Calculated minimum optical phonon frequency and mean nearest-neighbour distance, crystals of two elements

The table lists minimum optical phonon frequency and mean nearest-neighbour distance for 11 crystals of two elements. I calculated all values with PET-OMAD-S in UPET.

```
crystal     structure  min. optical phonon at Γ (cm⁻¹)  mean nearest-neighbour distance (Å)
LiIn2       CdI2 type                             45.1                               2.9631
TaAg3      Cu3Au type                             89.6                               2.8844
Li2Sn    antifluorite                            253.0                               2.8017
Al7Ni          I4/mmm                             75.7                               2.7025
MgRu           P4/mmm                            209.5                               2.6972
Al3Cu2          P-3m1                            127.8                               2.4591
CuSe         P4_2/mmc                             99.9                               2.3804
TaN         NiAs type                            134.2                               2.2218
TiH          P4_2/mmc                            197.5                               1.8515
SiC              Amm2                            186.0                               1.7837
PtH4           I4_1md                             60.7                               1.6197
```

The minimum optical phonon frequency ranges from 45.1 cm⁻¹ for LiIn2 to 253.0 cm⁻¹ for Li2Sn. There is no obvious link between the minimum optical phonon frequency and the mean nearest-neighbour distance in these data.